Table of work function and mean nearest-neighbour distance for films that contain niobium

I ran LDA calculations in GPAW on 10 films that contain niobium to get their work function and mean nearest-neighbour distance. The table gives the results.

```
crystal        crystal structure                     film  work function (eV)  mean nearest-neighbour distance (Å)
NbSi2(0001)                    –   9 Å, Nb at the surface               4.244                               2.5475
Nb2S5(010)                  Pmmn                   22.6 Å               5.630                               2.2491
TaNbSi4(0001)                  –   9 Å, Ta at the surface               4.409                               2.5610
TaNbN2(010)                 Imm2                    7.2 Å               4.976                               2.0827
TaNbC2(110)               P4/mmm                    8.9 Å               3.800                               2.1115
NbReW(001)                     –  13 Å, Nb at the surface               4.869                               2.6680
NbAlRu2(110)              P4/mmm                    4.3 Å               4.789                               2.5372
TiNbO4(010)                 Cmmm                    6.7 Å               4.295                               1.8907
Nb2W2Mo(100)                C2/m                   19.4 Å               3.893                               2.6431
Nb2W3Mo2(100)               C2/m                   14.8 Å               4.125                               2.6727
```

Of all entries, Nb2W3Mo2(100) comes out with the largest mean nearest-neighbour distance (2.6727 Å), while TiNbO4(010) has the smallest (1.8907 Å). Knowing the work function of a crystal in this table tells me little about its mean nearest-neighbour distance. NbSi2(0001) and TiNbO4(010) have nearly the same work function (4.244 eV and 4.295 eV), but clearly different values of mean nearest-neighbour distance: 2.5475 Å and 1.8907 Å.